# Crystals that contain caesium: volume per atom, band gap and density

Here are 12 crystals that contain caesium. The columns show volume per atom, band gap and density. These are calculated values. The method is PBEsol, and the program is VASP.

```
crystal              volume per atom (Å³)  band gap (eV)  density (g/cm³)
Cs2KCrF6 (Fm-3m)                     17.9            2.3             4.37
CsSb2 (cubic Laves)                  33.6            0.0             6.20
Cs2GaAgCl6 (Fm-3m)                   26.1            0.7             4.18
Cs2S (Pnma)                          38.7            2.2             4.26
CsKPt4Se6 (R3m)                      27.0            1.0             7.32
Cs2NaAlH6 (Fm-3m)                    15.2            2.1             3.51
Cs3AuTe (P6_3/mmc)                   60.6            2.0             3.97
CsLaTi2S6 (P-6m2)                    21.1            0.0             4.40
Cs2Sn2BrCl5 (Cmmm)                   34.4            0.5             3.67
CsVMo2O8 (P-3m1)                     18.4            0.0             3.79
Cs2NbCuSe4 (Fddd)                    32.6            1.6             4.70
Cs4NiAs2Cl12 (R-3m)                  27.6            0.8             3.69
```

In this set, the band gap does not follow the density in any clear way. A similar density does not mean a similar band gap. Cs2KCrF6 has 4.37 g/cm³ and CsLaTi2S6 has 4.40 g/cm³. Yet their band gap values are 2.3 eV and 0.0 eV. Measured band gaps are usually larger than those from PBEsol.